# Band gaps for a set of crystals that contain tin

For 10 crystals that contain tin, the table gives the band gaps as calculated with HSE06. The calculations were run in VASP. These values were computed on structures that had already been relaxed with r2SCAN. The mean atomic mass is given by the formula alone, so it is not a calculated result. Calculations of this kind don't show whether all of these crystals can be made, and some of them exist only on paper.

```
crystal        structure  band gap (eV)  mean atomic mass (u)
Si3SnO8             Cmmm            5.5                  27.6
Mg3ZnSn2O8          R-3m            3.1                  36.0
Si10GeSn              Cm            0.8                  39.3
Si5Sn              I-4m2            0.9                  43.2
Ba2Zr4SnPbO12       Amm2            4.0                  57.9
Ba2NbSnO6          Fm-3m            0.0                  58.2
PtSnS4             P-4m2            2.2                  73.7
CdCu2SnSe4          Aem2            0.0                  84.3
Sn2Sb2Se5             Cm            0.0                  97.3
CuAgHgSnSe4         Ama2            0.0                 100.8
```

Compare Ba2Zr4SnPbO12 and Ba2NbSnO6. Their mean atomic masses are 57.9 u and 58.2 u, nearly equal, but their band gaps are 4.0 eV and 0.0 eV. On the whole, the band gap tends to be smaller where the mean atomic mass is higher. This does not hold for Ba2Zr4SnPbO12 and Si10GeSn. Although Ba2Zr4SnPbO12 has a higher mean atomic mass, 57.9 u against 39.3 u, its band gap of 4.0 eV is larger than the 0.8 eV of Si10GeSn. On average, the band gap is 3.1 eV for the 4 crystals that contain oxygen and 0.7 eV for the remaining ones.